# The defect formation energy, outward shift of the neighbours and maximum shift of a host atom of silicon vacancies in crystals that contain germanium

This section treats 11 silicon vacancies in crystals that contain germanium. The table gives their defect formation energy, outward shift of the neighbours and maximum shift of a host atom, each computed with PBEsol in GPAW.

| crystal | crystal structure | defect | defect formation energy (eV) | mean outward shift of neighbours (Å) | max. shift of a host atom (Å) |
|---|---|---|---|---|---|
| Si3Ge3N8 | R-3m | Si vacancy, cell of 27 atoms | 9.8 | 0.160 | 0.27 |
| TiSi2GeO8 | Immm | Si vacancy, cell of 35 atoms | 13.9 | 0.161 | 0.35 |
| Si2Ge | I-4m2 | Si vacancy (next to 4 Si), cell of 29 atoms | 3.5 | -0.400 | 0.41 |
| SiGe4 | Imma | Si vacancy, cell of 29 atoms | 2.9 | -0.305 | 0.41 |
| Si7Ge | R3m | Si vacancy (site 2 of 7), cell of 31 atoms | 3.1 | -0.138 | 0.41 |
| Si2Ge2SnC | P3m1 | Si vacancy (next to 4 Ge), cell of 23 atoms | 2.0 | -0.405 | 0.43 |
| Si2GeSn | Pmm2 | Si vacancy (next to 2 Ge and 2 Si), +1.5% biaxial strain in the (001) plane, cell of 31 atoms | 2.6 | -0.345 | 0.51 |
| SiGe3 | R3m | Si vacancy, cell of 27 atoms | 2.6 | -0.359 | 0.57 |
| Si5Ge2 | Cm | Si vacancy (site 8 of 10), cell of 27 atoms | 3.1 | -0.384 | 0.58 |
| Si5Ge2C3 | C2 | Si vacancy (site 2 of 3), cell of 29 atoms | 3.7 | 0.618 | 1.01 |
| Si2Ge2Sn | Cm | Si vacancy (next to 3 Ge and 1 Si), cell of 29 atoms | 1.9 | -0.554 | 1.94 |

The table shows a general tendency for the outward shift of the neighbours to rise as the defect formation energy rises. One exception concerns the Si vacancy in Si2Ge and the Si vacancy in SiGe4: the Si vacancy in Si2Ge has the higher defect formation energy, 3.5 eV compared with 2.9 eV, but its outward shift of the neighbours, -0.400 Å, is smaller than the -0.305 Å of the Si vacancy in SiGe4. Averaged over the 3 crystals that contain tin, the outward shift of the neighbours is -0.435 Å. For the rest of the table it is -0.081 Å. The outward shift of the neighbours spans a range from -0.554 Å for the Si vacancy in Si2Ge2Sn to 0.618 Å for the Si vacancy in Si5Ge2C3.

The defects are neutral, and their energies refer to atoms exchanged with the pure elements.